Computed band gaps of selected crystals of four elements

For 7 crystals of four elements, the band gaps were computed with LDA, using ABINIT 10.8.3. The results are given in the table. Before these calculations, the structures were relaxed with a different method, PBEsol. The mean atomic mass in the table is not a result of the calculations. It follows directly from the formula. As a rule, the band gaps obtained with LDA come out smaller than those measured.

```
crystal,mean atomic mass (u),band gap (eV)
NbPb2AsO6 (Pmm2),68,0.000
W3Mo3B2P2 (Amm2),92,0.000
CaYAsS (P4/mmm),59,0.000
Ba3SrBr2N2 (Pm),86,1.020
BaSrZr2O6 (I-42m),50,3.494
Li2TaNbO6 (C2),38,3.739
SiGeN2O (P2_1),29,3.756
```

The mean band gap is 2.747 eV for the 4 crystals that contain oxygen and 0.340 eV for all others. Crystals with a larger band gap mostly have a lower mean atomic mass, though this is a tendency and not a strict rule. Compare Ba3SrBr2N2 with CaYAsS. Although Ba3SrBr2N2 has the larger band gap (1.020 eV versus 0.000 eV), its mean atomic mass of 86 u is higher than the 59 u of CaYAsS.